What follows is a table of 10 single layers. The band gap and maximum atomic spin moment given for each were calculated in VASP with r2SCAN+D3(BJ).

| crystal | band gap (eV) | max. spin moment of an atom (μB) |
|---|---|---|
| Nb3ReSe8 | 0.3 | 0.424 |
| CoO2 | 0.0 | 0.733 |
| VMoO5 | 0.8 | 0.963 |
| VF4 | 1.2 | 1.010 |
| VSnSe2S2 | 0.0 | 1.311 |
| Ga2NiS4 | 1.2 | 1.386 |
| ZrHfV2Se8 | 0.0 | 1.442 |
| VTe2 | 0.0 | 1.614 |
| CrSiTe3 | 0.7 | 3.321 |
| MnBi2Te4 | 1.1 | 4.378 |

Of all the crystals in the table, MnBi2Te4 has the largest maximum atomic spin moment, 4.378 μB, and Nb3ReSe8 the smallest, 0.424 μB. Between the maximum atomic spin moment and the band gap no clear relation can be seen in this table. If we separate the 3 crystals that contain tellurium from the rest, the mean maximum atomic spin moment is 3.104 μB in the first group and 1.038 μB in the second.